# Point defects in crystals that contain oxygen: maximum atomic spin moment and gap between filled and empty levels

The table lists the maximum atomic spin moment and gap between filled and empty levels of 9 point defects in crystals that contain oxygen. All values were calculated with r2SCAN+D3(BJ) in the unnamed plane-wave code. Before these calculations, all structures had been relaxed with PBE.

```
crystal,crystal structure,defect,max. spin moment of an atom (μB),gap between filled and empty levels (eV)
HfSiO4,I4_1/amd,"Si vacancy, cell of 35 atoms",0.813,0.05
TiZnO3,Pna2_1,"Al-doped, cell of 40 atoms",0.182,0.00
AlGa2InO6,Cm,"Zn-doped, cell of 30 atoms",0.241,0.02
ZrHfO4,C2/m,25% Sb,0.159,0.36
Si2GeO6,C2,2.78% N,0.577,1.97
HfTiO4,Cm,"Hf vacancy (site 2 of 2), cell of 35 atoms",0.677,0.11
HfGeO4,I4_1/a,"Ge vacancy, cell of 23 atoms",0.729,1.15
Ga2O3,C2/m,"N-doped, cell of 30 atoms",0.646,2.33
Y2Si2O7,C2/m,"Y interstitial, cell of 34 atoms",0.064,0.27
```

The gap between filled and empty levels of N-doped Ga2O3 is the largest in this set, at 2.33 eV. At the other end, Al-doped TiZnO3 has a gap between filled and empty levels of 0.00 eV. Within this set, the maximum atomic spin moment does not follow the gap between filled and empty levels in any evident way.